Listed here are 13 crystals of four elements together with their minimum direct gap and effective hole mass. The values come from PBE calculations run in GPAW. The mean atomic mass comes from the formula of each crystal rather than from the calculations.

| crystal | structure | minimum direct gap (eV) | hole mass (mₑ) | mean atomic mass (u) |
|---|---|---|---|---|
| Sc2Sb2Te5Se | Pm | 0.9 | 0.51 | 105 |
| K2Au2I3F3 | Fmm2 | 0.7 | 1.01 | 91 |
| Ti3NiPt2Ge3 | I-4m2 | 0.8 | 0.74 | 90 |
| Li2CdSiTe4 | I-4 | 1.7 | 0.43 | 83 |
| BaLi2SnSe4 | I-42m | 1.6 | 0.75 | 73 |
| Sr7CaHf8O24 | Pm-3m | 3.7 | 1.29 | 62 |
| ZnCdSn2O4 | Pm | 0.9 | 1.73 | 60 |
| Na2Sb2SeO3 | Imm2 | 1.3 | 0.78 | 52 |
| Zr3Hf3Ge2O16 | C2 | 4.3 | 1.99 | 50 |
| Sr2ZrSnO6 | Amm2 | 2.8 | 1.42 | 48 |
| CdMoSnO6 | P312 | 2.1 | 1.24 | 47 |
| LaAl2SbO6 | R3 | 3.4 | 2.24 | 41 |
| HfTi2Si3C6 | P31m | 1.1 | 1.04 | 36 |

On the whole, the effective hole mass and the mean atomic mass move in opposite directions: a larger effective hole mass mostly goes with a lower mean atomic mass. The trend does not hold for ZnCdSn2O4 and HfTi2Si3C6. Although ZnCdSn2O4 has a larger effective hole mass (1.73 mₑ versus 1.04 mₑ), its mean atomic mass is higher, at 60 u compared with 36 u.